Crystals that contain arsenic: mean nearest-neighbour distance, density and formation energy

This table holds mean nearest-neighbour distance, density and formation energy for 16 crystals that contain arsenic, all calculated in CP2K at the PBEsol level.

| crystal | structure | mean nearest-neighbour distance (Å) | density (g/cm³) | formation energy (eV/atom) |
|---|---|---|---|---|
| Al2AsN | Cm | 2.093 | 3.7 | -0.62 |
| Al2BSbAs2 | Cm | 2.278 | 4.3 | 0.02 |
| AlInAs2 | Pmn2_1 | 2.516 | 4.7 | -0.30 |
| Al2In4SbAs5 | Cm | 2.555 | 5.0 | -0.22 |
| In5As4P | Imm2 | 2.618 | 5.3 | -0.19 |
| Ca3Ag3AsP2 | P-62m | 2.756 | 5.4 | -0.81 |
| NbAsSe4 | Cmmm | 2.575 | 5.5 | -0.24 |
| In4SbAs3 | P-43m | 2.693 | 5.5 | -0.14 |
| AlIn3BiAs3 | R3m | 2.655 | 5.6 | -0.09 |
| SbAs | P4/mmm | 2.885 | 6.4 | 0.18 |
| Sr2TiTaNi2As4 | C222 | 2.641 | 6.8 | -0.72 |
| Nb2As3 | C2/m | 2.588 | 7.2 | -0.43 |
| ZnHgAs | half-Heusler | 2.787 | 8.5 | 0.22 |
| YPtAs | half-Heusler | 2.751 | 9.3 | -1.13 |
| Co2Pd2BiSbAs2 | Pmm2 | 2.520 | 9.5 | -0.06 |
| PtAs | NiAs type | 2.632 | 12.5 | -0.22 |

At the top of the formation energy range is ZnHgAs with 0.22 eV/atom. At the bottom is YPtAs with -1.13 eV/atom. The table gives no clear connection between formation energy and mean nearest-neighbour distance. The 5 crystals that contain antimony have a mean formation energy of -0.04 eV/atom. The others average -0.41 eV/atom.